Worked example: mean nearest-neighbour distance, formation energy, maximum zone-centre phonon frequency without LO shift and minimum optical phonon frequency for crystals that contain arsenic

Below are 15 crystals that contain arsenic. Their mean nearest-neighbour distance, formation energy, maximum zone-centre phonon frequency without LO shift and minimum optical phonon frequency were computed at the PET-OMat-S level with UPET 0.3.1.

| crystal | structure | mean nearest-neighbour distance (Å) | formation energy (eV/atom) | max. phonon at Γ, no LO shift (cm⁻¹) | min. optical phonon at Γ (cm⁻¹) |
|---|---|---|---|---|---|
| Sr3Hg3As2P | P-6 | 3.0417 | -0.647 | 157.61 | -72.36 |
| YGaInAs3 | C2/m | 2.7809 | -0.387 | 198.88 | -95.00 |
| GaIn2Sb2As | I-4m2 | 2.7066 | -0.149 | 200.29 | 43.42 |
| Ta3As5 | Pmmm | 2.7365 | -0.054 | 209.17 | -82.68 |
| CaPd2As2 | I4/mmm | 2.6774 | -0.732 | 229.47 | 30.55 |
| CdAs2 | Pna2_1 | 2.5198 | -0.062 | 247.18 | 36.49 |
| Co2CuAuAs2 | P-4m2 | 2.4135 | 0.153 | 264.93 | -60.04 |
| GaNi2As | Pmn2_1 | 2.3683 | -0.318 | 269.00 | 96.34 |
| K3Na3Cu6As4 | Cm | 2.7065 | -0.281 | 287.36 | 42.24 |
| Co2NiIrAs2 | P-62m | 2.3622 | -0.043 | 295.18 | -30.08 |
| CaLi3MnAs3 | R-3 | 2.4580 | -0.574 | 364.80 | 85.87 |
| Al2In3AsP4 | R3m | 2.4684 | -0.349 | 437.37 | 37.86 |
| In5AsP3N | Cm | 2.4385 | -0.110 | 464.77 | 46.39 |
| AlSbAsN | P3m1 | 2.1604 | 0.045 | 580.61 | 79.55 |
| Ga3Sb3As2N4 | Cm | 2.1134 | 0.238 | 620.20 | 19.72 |

For Ga3Sb3As2N4 the maximum zone-centre phonon frequency without LO shift is 620.20 cm⁻¹, the highest value in the table. For Sr3Hg3As2P it is 157.61 cm⁻¹, the lowest value. There is a general trend between the mean nearest-neighbour distance and the maximum zone-centre phonon frequency without LO shift. It is not strict, but a larger mean nearest-neighbour distance mostly means a lower maximum zone-centre phonon frequency without LO shift. An exception to the trend: Al2In3AsP4 has a larger mean nearest-neighbour distance than GaNi2As (2.4684 Å against 2.3683 Å), but a higher maximum zone-centre phonon frequency without LO shift (437.37 cm⁻¹ against 269.00 cm⁻¹). We now average the maximum zone-centre phonon frequency without LO shift over two groups. For the 3 crystals that contain nitrogen, the mean is 555.19 cm⁻¹. For all others it is 263.44 cm⁻¹. Compare Co2CuAuAs2 and In5AsP3N. Their mean nearest-neighbour distances are nearly equal, 2.4135 Å and 2.4385 Å. Their maximum zone-centre phonon frequencies without LO shift differ clearly, 264.93 cm⁻¹ against 464.77 cm⁻¹.

Look at the signs of the phonon frequencies in the table. A negative value marks an imaginary frequency. Such a frequency tells us that this form of the structure is not stable.